**Table of entropy at 298 K and heat capacity at 300 K for crystals that contain zinc**

The table below lists entropy at 298 K and heat capacity at 300 K for 12 crystals that contain zinc. All values were calculated at the LDA level with VASP.

| crystal | structure | entropy at 298 K (J/(K·mol of atoms)) | isobaric heat capacity at 300 K (J/(K·mol of atoms)) |
|---|---|---|---|
| ZnO | zinc blende | 21.86 | 19.75 |
| ZnGeN2 | R-3m | 19.59 | 20.06 |
| ZnBe3Se4 | P-43m | 24.77 | 20.85 |
| ZnBeSe2 | P-4m2 | 28.29 | 21.89 |
| ZnS | zinc blende | 28.62 | 22.41 |
| CdZnS2 | P-4m2 | 32.13 | 22.76 |
| ZnSe | zinc blende | 35.30 | 23.66 |
| ZnSe | wurtzite | 35.57 | 23.67 |
| MgZnTe2 | P-4m2 | 39.44 | 23.75 |
| ZnTe | zinc blende | 40.02 | 24.11 |
| ZnCdTe2 | P-4m2 | 43.34 | 24.25 |
| ZnCu | CsCl type | 35.74 | 24.73 |

ZnCdTe2 has the highest entropy at 298 K in this set (43.34 J/(K·mol of atoms)). The lowest value is that of ZnGeN2 (19.59 J/(K·mol of atoms)). The heat capacity at 300 K and the entropy at 298 K broadly rise together: a higher heat capacity at 300 K usually comes with a higher entropy at 298 K. A counterexample is ZnCu against ZnTe: its heat capacity at 300 K is higher (24.73 J/(K·mol of atoms) against 24.11 J/(K·mol of atoms)), but its entropy at 298 K of 35.74 J/(K·mol of atoms) is lower than the 40.02 J/(K·mol of atoms) of ZnTe.